## Point defects in crystals that contain oxygen: distance to the site's neighbours, density of states near the Fermi level and change in volume per atom

This entry collects distance to the site's neighbours, density of states near the Fermi level and change in volume per atom for 6 point defects in crystals that contain oxygen. None of the values is measured: I calculated all of them in Quantum ESPRESSO 7.5 with PBE+D3(BJ).

```
crystal     crystal structure                                             defect  mean distance to neighbours (Å)  DOS within 0.4 eV of the Fermi level (states/eV per atom)  change in volume (%)
Sr2CuBr2O2             I4/mmm                          S-doped, cell of 35 atoms                            2.805                                                       0.17                  −1.5
GaAgSO                   Pmm2                                             25% Cl                            2.584                                                       0.13                   1.4
CdSn5O6                  Pmm2                                            8.33% N                            2.191                                                       0.11                   0.9
SnO                    P4/nmm  6.25% Sb, +0.5% biaxial strain in the (001) plane                            2.136                                                       0.07                  −1.7
CuSnO2                   P4mm                         Al-doped, cell of 32 atoms                            1.839                                                       0.27                   2.2
LiO8                     C2/m                          N-doped, cell of 36 atoms                            1.144                                                       0.28                   1.5
```

I find the highest density of states near the Fermi level for N-doped LiO8 and the lowest for SnO with 6.25% Sb, at 0.28 states/eV per atom and 0.07 states/eV per atom respectively. I see a general tendency for the change in volume per atom to be larger in crystals whose density of states near the Fermi level is higher. Compare S-doped Sr2CuBr2O2 and GaAgSO with 25% Cl. Although the density of states near the Fermi level of S-doped Sr2CuBr2O2 (0.17 states/eV per atom) is higher than that of GaAgSO with 25% Cl (0.13 states/eV per atom), the change in volume per atom of S-doped Sr2CuBr2O2 (−1.5 %) is smaller than that of GaAgSO with 25% Cl (1.4 %).